**Crystals of two elements: volume per atom and electronic permittivity**

Values of volume per atom and electronic permittivity for 8 crystals of two elements follow. They were calculated with LDA in VASP.

```
crystal,structure,volume per atom (Å³),electronic relative permittivity
GaN,NiAs type,9.394,8.47
K2O,antifluorite,19.857,3.23
SnO2,P3_121,14.666,4.42
GeO2,P3_221,12.940,3.24
LiF,wurtzite,9.267,1.94
ZrO2,P4_2/nmc,10.819,5.61
KCl,CsCl type,24.122,2.83
MgF2,rutile,10.384,2.01
```

Electronic permittivity and volume per atom show no clear relation in this table. Although K2O and GeO2 have almost equal electronic permittivity (3.23, 3.24), the volume per atom is 19.857 Å³ for K2O and 12.940 Å³ for GeO2. At 8.47, the electronic permittivity of GaN is the highest electronic permittivity in the table. At 1.94, that of LiF is the lowest electronic permittivity.